For 9 crystals of space group P3m1 that contain arsenic I calculated the maximum zone-centre phonon frequency without LO shift, lattice parameter a and minimum optical phonon frequency with PBE, running the calculations in CP2K. The table lists the results. Note on the mean atomic mass: it is derived from the formula, not from the calculations.

```
crystal,"max. phonon at Γ, no LO shift (cm⁻¹)",mean atomic mass (u),a (Å),min. optical phonon at Γ (cm⁻¹)
HgSiAsN,874.09,79.40,3.7652,53
GaB2Sb2As,602.44,68.30,3.8315,80
HgSnAsN,489.65,102.06,4.0259,36
Al2InAsP2,423.73,50.94,4.0584,56
AlTlAsP,353.04,84.31,4.1582,52
InSbAsN,430.33,81.38,4.1974,66
Al2GaSb2As,342.33,73.69,4.3004,42
AlIn2SbAs2,331.79,88.04,4.3845,28
GaInSbAs,233.04,95.31,4.3872,64
```

Of all the crystals here, HgSiAsN has the highest maximum zone-centre phonon frequency without LO shift (874.09 cm⁻¹) and GaInSbAs the lowest maximum zone-centre phonon frequency without LO shift (233.04 cm⁻¹). Crystals with a larger lattice parameter a mostly have a lower maximum zone-centre phonon frequency without LO shift. InSbAsN has a larger lattice parameter a than Al2InAsP2 (4.1974 Å against 4.0584 Å), yet its maximum zone-centre phonon frequency without LO shift is higher (430.33 cm⁻¹ against 423.73 cm⁻¹). For the 3 crystals that contain nitrogen, the maximum zone-centre phonon frequency without LO shift averages 598.02 cm⁻¹, against 381.06 cm⁻¹ for the remaining ones.